Ionisation energy, mean nearest-neighbour distance and minimum direct gap across films that contain germanium

Below you'll find ionisation energy, mean nearest-neighbour distance and minimum direct gap for 15 films that contain germanium. These are calculated values. I used VASP with PBEsol.

```
crystal	crystal structure	film	ionisation energy (eV)	mean nearest-neighbour distance (Å)	minimum direct gap (eV)
CdGeN2(11-20)	P3m1	6.6 Å	5.21	1.8994	0.26
Mg4SiGe(11-20)	R-3m	4.5 Å	3.80	2.6829	0.39
Ge4SnTe4Se(11-20)	R3m	6.3 Å	4.73	2.6598	0.49
GeSn2Te2Se(11-20)	P3m1	8.5 Å	4.61	2.7752	0.65
Mg2Ge(111)	antifluorite	11.0 Å	3.34	2.7157	0.79
Sc2Ge2Te3Se2(010)	Cm	8.5 Å	4.74	2.6786	0.89
TiGeO4(010)	Cmmm	12.9 Å	7.80	1.8645	1.34
MgGeN2(100)	Pna2_1	8.2 Å	4.91	1.8497	1.43
Ag2GeS3(100)	Cmc2_1	5.8 Å	5.70	2.2864	1.55
GeSnO4(100)	P-42_1m	6.9 Å	8.04	1.8910	1.81
Si2Ge2PN3O2(100)	–	10 Å, P at the surface	5.72	1.7365	1.94
MgGeO3(001)	C2/m	12.5 Å	6.42	1.8772	2.71
ZrGeO4(010)	P2_1/c	4.7 Å	7.53	1.8578	2.88
SiGeO4(010)	Pmn2_1	8.7 Å	8.40	1.7900	3.20
Li4SiGeO6(010)	Cm	14.2 Å	6.04	1.7494	4.24
```

CdGeN2(11-20) has the smallest minimum direct gap here, 0.26 eV. At the other end is Li4SiGeO6(010), with 4.24 eV. There is a rough inverse trend. A larger mean nearest-neighbour distance mostly comes with a smaller minimum direct gap. Mg2Ge(111) and CdGeN2(11-20) go against this. Mg2Ge(111) has the larger mean nearest-neighbour distance of the two (2.7157 Å against 1.8994 Å), but its minimum direct gap is larger: 0.79 eV against 0.26 eV. The mean minimum direct gap is 2.59 eV for the 7 crystals that contain oxygen. For all others it is 0.81 eV.